Survey of degree of spin polarisation near the Fermi level and net spin moment per atom across crystals that contain copper

The following 7 crystals that contain copper were calculated with r2SCAN+rVV10. The program was VASP 6.6.1. The table shows their degree of spin polarisation near the Fermi level and net spin moment per atom. Before these calculations, all structures were relaxed with PBEsol.

```
crystal       structure  degree of spin polarisation (%)  net moment per atom (μB)
CoCuPt     half-Heusler                               74                       0.8
CrCuTe2           P-4m2                               99                       0.7
CrCu5              Cmmm                                5                       0.7
Co2Cu2Ru         I4/mmm                               32                       0.7
Ni2CuRu             R3m                               21                       0.3
CoCu6Pt           P-6m2                               37                       0.2
Mg2ZnCuO4          P4mm                               93                       0.1
```

At the top of the range lies CrCuTe2, with a degree of spin polarisation near the Fermi level of 99 %. At the bottom lies CrCu5, with 5 %. In this table, the net spin moment per atom and the degree of spin polarisation near the Fermi level show no clear relation.